This page collects the calculated gap between filled and empty levels and defect formation energy of 12 point defects in crystals that contain oxygen, obtained with r2SCAN in VASP 6.6.1.

```
crystal     crystal structure                                               defect  gap between filled and empty levels (eV)  defect formation energy (eV)
Mg3Zn5O8                   Cm    Mg-on-Zn antisite (site 2 of 4), cell of 32 atoms                                      2.26                        −2.536
NbVO5                      Cm                   Nb-on-V antisite, cell of 28 atoms                                      2.10                        −1.488
Li3AsO4                Pmn2_1                    Li interstitial, cell of 33 atoms                                      0.00                         1.325
YScSi2O7                   C2                    Li interstitial, cell of 34 atoms                                      0.00                         1.484
Li3BiO4                  P2/c            O vacancy (5-fold site), cell of 31 atoms                                      0.99                         2.433
WMoO6                    P4mm            O vacancy (next to 1 W), cell of 31 atoms                                      0.00                         3.533
MnAl2O4                spinel                         Mn vacancy, cell of 27 atoms                                      0.00                         5.503
SiGeO4                 P2_1/c  O vacancy (next to 1 Ge and 2 Si), cell of 35 atoms                                      3.41                         5.755
Mg3AlGaO6                 R3m            O vacancy (site 3 of 6), cell of 43 atoms                                      2.07                         6.410
Ba2SrTi3O9                 Pm           Ba vacancy (site 1 of 2), cell of 29 atoms                                      0.00                         9.663
ZrHf3O8                 P-42m                         Zr vacancy, cell of 47 atoms                                      4.14                        14.639
Si3GeO8                    C2           Si vacancy (site 1 of 2), cell of 23 atoms                                      1.51                        16.037
```

Compare the Nb-on-V antisite in NbVO5 and the O vacancy in Mg3AlGaO6: nearly equal gap between filled and empty levels (2.10 eV, 2.07 eV), clearly different defect formation energy (−1.488 eV, 6.410 eV). No clear trend connects gap between filled and empty levels with defect formation energy in this table.

Only neutral defects are considered, and the pure elements serve as the source and sink for exchanged atoms.